**Calculated band gap and net spin moment per atom of crystals that contain gadolinium**

Unnamed-code calculations at the HISS level gave the band gap and net spin moment per atom of 8 crystals that contain gadolinium shown in the table. The calculations used crystal structures relaxed with PBEsol.

| crystal | structure | band gap (eV) | net moment per atom (μB) |
|---|---|---|---|
| Gd2CuO4 | I4/mmm | 0.00 | 2.0 |
| GdYCuO4 | Cmcm | 0.00 | 1.0 |
| GdNbO4 | I4_1/a | 6.28 | 1.2 |
| Gd2O3 | P-3m1 | 6.29 | 2.8 |
| GdY3Ga4O12 | Pm | 6.84 | 0.3 |
| GdLu4Y3O12 | Pm | 7.04 | 0.3 |
| GdY3Sc4O12 | Pm | 7.26 | 0.3 |
| GdY3Al4O12 | Pm | 8.24 | 0.3 |

There is a tendency for the net spin moment per atom to be smaller in crystals whose band gap is larger. This does not hold for Gd2O3 and GdYCuO4: Gd2O3 has the larger band gap of the two, 6.29 eV compared with 0.00 eV, while its net spin moment per atom of 2.8 μB is larger than the 1.0 μB of GdYCuO4. For GdNbO4 and Gd2O3, the band gap is nearly the same (6.28 eV, 6.29 eV), whereas the net spin moment per atom is 1.2 μB for GdNbO4 and 2.8 μB for Gd2O3. Calculations of this kind do not show whether all of these crystals can be made. Some of them exist only on paper.